Computed effective electron mass and band gap of crystals of space group P3m1

We calculate the effective electron mass and band gap of 16 crystals of space group P3m1 with r2SCAN, using the unnamed code, and collect the results below. Before these runs, PBEsol relaxes each crystal structure.

| crystal | electron mass (mₑ) | band gap (eV) |
|---|---|---|
| Pb3TeSeS | 0.149 | 0.7 |
| AlGa2BP4 | 0.225 | 0.9 |
| YGa2InN4 | 0.152 | 1.1 |
| ScInN2 | 0.218 | 1.2 |
| ZnCdSe2 | 0.114 | 1.3 |
| Zn2CdHgS4 | 0.150 | 1.3 |
| Sc3GaIn2N6 | 0.283 | 1.3 |
| YScInN3 | 0.489 | 1.6 |
| Al2InAsP2 | 0.344 | 1.7 |
| CdZnS2 | 0.188 | 1.8 |
| ScAlGaN3 | 0.257 | 3.0 |
| GaAlN2 | 0.254 | 3.2 |
| AlGa2BN4 | 0.305 | 3.3 |
| HfSiSn2O8 | 0.696 | 3.5 |
| ZrSiSn2O8 | 0.772 | 3.6 |
| TiSiSn2O8 | 0.763 | 3.7 |

The effective electron mass ranges from 0.114 mₑ for ZnCdSe2 up to 0.772 mₑ for ZrSiSn2O8. A larger effective electron mass usually goes with a larger band gap in this set. Compare AlGa2BP4 and ZnCdSe2. The effective electron mass of AlGa2BP4 is larger, 0.225 mₑ against 0.114 mₑ, yet its band gap of 0.9 eV is smaller than the 1.3 eV of ZnCdSe2. CdZnS2 and Sc3GaIn2N6 form another counterexample. Sc3GaIn2N6 carries the larger effective electron mass of the two, 0.283 mₑ to 0.188 mₑ, yet Sc3GaIn2N6 ends up with a smaller band gap, 1.3 eV versus 1.8 eV. Replacing one element by the next in its group gives no consistent change in effective electron mass: TiSiSn2O8 0.763 mₑ, ZrSiSn2O8 0.772 mₑ, HfSiSn2O8 0.696 mₑ. For the 3 crystals that contain silicon, the effective electron mass averages 0.744 mₑ. The rest average 0.241 mₑ.